This section looks at 13 films with (110) faces that contain chlorine. For each of them, the mean nearest-neighbour distance and minimum direct gap were calculated with PBEsol, using GPAW.

```
crystal        crystal structure                    film  mean nearest-neighbour distance (Å)  minimum direct gap (eV)
Cs5I2Cl3(110)                  –  14 Å, I at the surface                                 3.53                     3.31
CsCl(110)              CsCl type                   5.7 Å                                 3.43                     4.45
RbCl(110)              CsCl type                   8.2 Å                                 3.34                     4.23
KCl(110)               CsCl type                   7.9 Å                                 3.20                     4.26
Na2BrCl(110)              P4/mmm                  14.4 Å                                 2.84                     4.58
KNaCl2(110)                    –  9 Å, Na at the surface                                 2.84                     4.15
NaCl(110)              rock salt                   7.9 Å                                 2.71                     4.38
Cs2SnCl6(110)              Fm-3m                  14.6 Å                                 2.70                     2.64
LiAgCl2(110)              P4/mmm                   8.0 Å                                 2.59                     3.08
NaLiCl2(110)              P4/mmm                   8.1 Å                                 2.58                     5.32
CsLi2Cl3(110)               Cmcm                   7.3 Å                                 2.49                     5.39
LiCl(110)              rock salt                  12.6 Å                                 2.46                     5.12
CuCl(110)            zinc blende                   3.8 Å                                 2.21                     1.45
```

Comparing the minimum direct gap with the mean nearest-neighbour distance does not show a clear pattern in this table. Cs5I2Cl3(110) has the largest mean nearest-neighbour distance in the table (3.53 Å), while the smallest mean nearest-neighbour distance belongs to CuCl(110) (2.21 Å). CsCl(110) and NaCl(110) have nearly the same minimum direct gap (4.45 eV and 4.38 eV), but their mean nearest-neighbour distance is clearly different, 3.43 Å for CsCl(110) and 2.71 Å for NaCl(110).